**Computed mean nearest-neighbour distance, density and formation energy across crystals of space group P4/mmm**

Table of mean nearest-neighbour distance, density and formation energy, calculated with BLYP in SIESTA, covering 18 crystals of space group P4/mmm. Mean atomic mass comes straight from the formula, not from the calculations.

| crystal | mean nearest-neighbour distance (Å) | density (g/cm³) | mean atomic mass (u) | formation energy (eV/atom) |
|---|---|---|---|---|
| YSc2P3 | 2.7181 | 3.6 | 45.29 | -1.60 |
| Sc2PBr3 | 2.7022 | 3.7 | 60.10 | -1.52 |
| Ca2ScNbO6 | 2.1401 | 3.9 | 31.40 | -3.24 |
| Ca2LaNbO6 | 2.2836 | 4.1 | 40.80 | -2.77 |
| Ca2TiSnO6 | 2.1515 | 4.3 | 34.27 | -2.69 |
| CaCoO2 | 2.0852 | 4.4 | 32.75 | -2.09 |
| YSc2N3 | 2.2910 | 4.7 | 36.81 | -2.08 |
| SrCaCo2O4 | 2.1115 | 4.9 | 38.70 | -2.06 |
| Ca2NbBiO6 | 2.2617 | 5.0 | 47.80 | -2.25 |
| Sr2TiNbO6 | 2.1867 | 5.2 | 41.20 | -3.26 |
| Sr2ZrNbO6 | 2.2357 | 5.2 | 45.54 | -3.29 |
| Ba2ZrTiO6 | 2.2279 | 5.8 | 50.97 | -3.51 |
| Sr2HfNbO6 | 2.2349 | 6.3 | 54.26 | -3.32 |
| La2ZnAg | 3.3218 | 6.5 | 112.77 | -0.33 |
| La2ZnPd | 3.2679 | 6.9 | 112.41 | -0.59 |
| Y2ZnPt | 3.0702 | 8.0 | 109.57 | -0.95 |
| La2ZnPt | 3.2490 | 8.3 | 134.57 | -0.78 |
| Cu6PdRhN2 | 2.1321 | 8.4 | 61.86 | 0.15 |

Where the mean atomic mass is higher, the mean nearest-neighbour distance tends to be larger as well. The trend fails for Cu6PdRhN2 and YSc2N3. Although the mean atomic mass of Cu6PdRhN2 is higher (61.86 u, against 36.81 u), its mean nearest-neighbour distance is smaller, at 2.1321 Å against 2.2910 Å. Of all entries, La2ZnAg shows the largest mean nearest-neighbour distance (3.3218 Å) and CaCoO2 the smallest (2.0852 Å).